The table lists 20 films with (111) faces together with their density of states near the Fermi level and surface energy. All values were calculated with PBEsol in Quantum ESPRESSO 7.5.

```
crystal	crystal structure	film	DOS within 0.2 eV of the Fermi level (states/eV per atom)	surface energy (J/m²)
VIr3(111)	Cu3Au type	4.4 Å	1.263	2.784
VPt3(111)	Cu3Au type	4.5 Å	0.973	1.932
Ru(111)	fcc	15.2 Å	1.216	2.815
ZnPt3(111)	Cu3Au type	6.7 Å	0.988	1.765
HfIr3(111)	Cu3Au type	9.1 Å	1.065	2.810
TiZn3(111)	Cu3Au type	4.5 Å	0.745	1.448
Pt(111)	fcc	11.4 Å	1.987	1.920
Ni(111)	fcc	10.0 Å	1.710	2.333
Ti2Ni(111)	antifluorite	6.7 Å	1.992	1.625
Mg3Sc(111)	Cu3Au type	7.8 Å	0.999	0.958
PtRu3(111)	Cu3Au type	8.8 Å	1.322	2.629
CoSi2(111)	fluorite	6.1 Å	0.567	1.666
Al(111)	fcc	11.6 Å	0.427	0.980
ZnAg3(111)	Cu3Au type	6.9 Å	0.325	0.992
Al2Pt(111)	antifluorite	3.4 Å	0.548	1.255
CdPt3(111)	Cu3Au type	11.5 Å	0.993	1.489
LiCd(111)	Fd-3m	7.6 Å	0.406	1.206
AlPt3(111)	Cu3Au type	6.7 Å	0.943	1.976
Al3Cu(111)	Cu3Au type	9.0 Å	0.376	0.887
Ni3Si(111)	Cu3Au type	8.0 Å	1.011	2.257
```

For most crystals here, the surface energy and the density of states near the Fermi level change in the same direction. A higher surface energy usually comes with a higher density of states near the Fermi level. HfIr3(111) and Ti2Ni(111) go against this tendency. HfIr3(111) has the higher surface energy of the two (2.810 J/m² and 1.625 J/m²), but its density of states near the Fermi level of 1.065 states/eV per atom is lower than that of Ti2Ni(111), which is 1.992 states/eV per atom. Ru(111) has the highest surface energy in the table, 2.815 J/m². At the other end, Al3Cu(111) has the lowest surface energy, 0.887 J/m².